Table of change in volume per atom, distance to the site's neighbours and substitution energy for point defects in crystals that contain gallium

13 point defects in crystals that contain gallium. Columns: change in volume per atom, distance to the site's neighbours and substitution energy. Values calculated with PBEsol, run in the unnamed plane-wave code.

| crystal | crystal structure | defect | change in volume (%) | mean distance to neighbours (Å) | substitution energy (eV) |
|---|---|---|---|---|---|
| ScGa2InO6 | P-3m1 | Ge-doped, cell of 30 atoms | 1.0 | 1.876 | 1.8 |
| Ga6P5N | Cm | Zn-doped, cell of 36 atoms | −0.3 | 2.112 | 0.6 |
| GaAgO2 | R-3m | Pb-doped, cell of 52 atoms | 3.0 | 2.213 | 3.9 |
| GaAlN2 | P3m1 | Ge-doped, cell of 48 atoms | 3.5 | 2.231 | 6.3 |
| Ga2PN | P3m1 | Se-doped, cell of 36 atoms | 1.5 | 2.423 | −0.1 |
| Ga2Ag2TeS3 | C2 | As-doped, cell of 32 atoms | 0.7 | 2.464 | 1.5 |
| Ga4SnSb2Se | I-42m | As-doped, cell of 40 atoms | −1.1 | 2.483 | −0.3 |
| AlGa2In3P6 | C2 | Cd-doped, cell of 36 atoms | −0.2 | 2.511 | 1.0 |
| GaCuSe2 | I-42d | Au-doped, cell of 40 atoms | 1.2 | 2.547 | 0.7 |
| GaCuTe2 | R3m | Pd-doped, cell of 28 atoms | 0.6 | 2.582 | −0.1 |
| Ga3Pt2 | P-3m1 | Ni-doped, cell of 30 atoms | −1.3 | 2.634 | 0.6 |
| Ga4FeCo3 | P4/mmm | Hg-doped, cell of 32 atoms | 3.4 | 2.637 | 2.2 |
| GaInAg2Te4 | I-4 | Sn-doped, cell of 40 atoms | 1.8 | 2.882 | 0.9 |

Crystals with a higher substitution energy mostly have a larger change in volume per atom as well. Exception: Cd-doped AlGa2In3P6 has the higher substitution energy (1.0 eV vs −0.1 eV for Se-doped Ga2PN), but its change in volume per atom is smaller (−0.2 % vs 1.5 %). Ge-doped GaAlN2 has the largest change in volume per atom in the table, 3.5 %. Ni-doped Ga3Pt2 has the smallest, −1.3 %.

The defects considered carry no charge, and their energies assume atoms exchanged with the pure elements.